This table gives the band gap, formation energy and effective electron mass of 10 crystals of four elements. The figures were calculated, using PBEsol within GPAW 26.7.0.

```
crystal       structure  band gap (eV)  formation energy (eV/atom)  electron mass (mₑ)
ScTaSn2O6         Fm-3m           1.77                     -2.2922                 0.2
K2SeOF4            Cmcm           5.08                     -2.1569                 2.3
Sr2SeSO6             Pm           3.69                     -2.1059                 0.9
Si2AsP3O14           P1           3.82                     -2.0701                 0.7
BaSrSn2O4          P2_1           1.60                     -2.0640                 0.7
WGePbO6              P2           3.39                     -1.6408                 1.4
Cs2Sn2Br3Cl3       P4mm           0.70                     -1.4177                 0.4
Cs2Au2I5Cl         I4mm           0.40                     -0.9405                 0.2
GaCd2CuS4         I-42m           0.59                     -0.6076                 0.1
AlCuAs2P2            C2           0.84                     -0.1005                 0.3
```

The largest effective electron mass in the table belongs to K2SeOF4, at 2.3 mₑ, and the smallest to GaCd2CuS4, at 0.1 mₑ. The band gap and the effective electron mass tend to rise together: a larger band gap mostly goes with a larger effective electron mass. The trend does not hold for ScTaSn2O6 and Cs2Sn2Br3Cl3. Although the band gap of ScTaSn2O6 is larger (1.77 eV against 0.70 eV), its effective electron mass of 0.2 mₑ is smaller than the 0.4 mₑ of Cs2Sn2Br3Cl3.

Band gaps from PBEsol should be read as usually somewhat smaller than measured values. A word of caution: calculations like these cannot establish that every crystal listed can be made, and some exist only on paper.